The band gap, mean nearest-neighbour distance and degree of spin polarisation near the Fermi level of 10 crystals of space group Fm-3m are collected here. Each value is the result of a calculation with PBEsol in VASP.

```
crystal    band gap (eV)  mean nearest-neighbour distance (Å)  degree of spin polarisation (%)
NaNdTa2O6          0.000                               2.1560                             80.3
CuWPb2O6           0.000                               2.1126                             94.4
Rb2MoCl6           0.000                               2.6199                            100.0
Sr2MnBiO6          0.000                               2.1126                              8.6
Sr2ZnOsO6          0.000                               2.1057                             79.0
Fe3Ni              0.000                               2.4337                             63.1
Fe3Pb              0.000                               2.6128                             42.8
SrCa2IrO6          0.000                               2.1519                              8.6
Rb2KVF6            0.000                               2.2313                            100.0
Li7Mo              0.000                               2.9191                             10.8
```

At one end of the mean nearest-neighbour distance column stands Li7Mo with 2.9191 Å. At the other end stands Sr2ZnOsO6 with 2.1057 Å. Between the mean nearest-neighbour distance and the degree of spin polarisation near the Fermi level, this table shows no clear connection. NaNdTa2O6 and SrCa2IrO6 have nearly the same mean nearest-neighbour distance, 2.1560 Å and 2.1519 Å, but clearly different degrees of spin polarisation near the Fermi level: 80.3 % and 8.6 %. Band gaps calculated with PBEsol are usually smaller than measured ones.